We calculated the Fermi velocity and lattice parameter a of 15 crystals of space group R3m that contain nitrogen with PBEsol in VASP 6.6.1. The table reports the results. No calculation enters the mean atomic mass. It is derived from the formula of each crystal.

| crystal | mean Fermi velocity (×10⁵ m/s) | a (Å) | mean atomic mass (u) |
|---|---|---|---|
| ZrNbCN | 6.80 | 3.186 | 52.54 |
| TaWCN | 6.74 | 3.118 | 97.70 |
| HfWCN | 6.72 | 3.138 | 97.09 |
| TiWCN | 6.29 | 3.028 | 64.43 |
| ZrHfSiN | 5.85 | 3.220 | 77.95 |
| HfTiNO | 5.50 | 3.105 | 64.09 |
| ZrMoCN | 5.08 | 3.160 | 53.30 |
| Ga2AsN | 4.77 | 3.574 | 57.09 |
| NbVCN | 4.67 | 3.032 | 42.47 |
| ZnSnAsN | 4.32 | 3.726 | 68.25 |
| TiNbN2 | 4.11 | 3.254 | 42.20 |
| ZrVCN | 4.08 | 3.095 | 42.05 |
| HfCrCN | 3.06 | 3.119 | 64.13 |
| MnCoN2 | 2.46 | 2.978 | 35.47 |
| Fe2NF | 1.76 | 2.964 | 36.17 |

Where the Fermi velocity is higher, the mean atomic mass is usually higher too. Compare ZrNbCN with ZnSnAsN. The Fermi velocity is 6.80 ×10⁵ m/s for ZrNbCN and 4.32 ×10⁵ m/s for ZnSnAsN. The mean atomic mass, however, is 52.54 u for ZrNbCN and 68.25 u for ZnSnAsN, so it is lower for ZrNbCN. Similar Fermi velocities need not mean similar mean atomic masses. For ZrNbCN and TaWCN the Fermi velocity is 6.80 ×10⁵ m/s and 6.74 ×10⁵ m/s, while the mean atomic mass is 52.54 u and 97.70 u. A mean Fermi velocity of 6.58 ×10⁵ m/s holds for the 3 crystals that contain tungsten. The rest have a mean of 4.37 ×10⁵ m/s.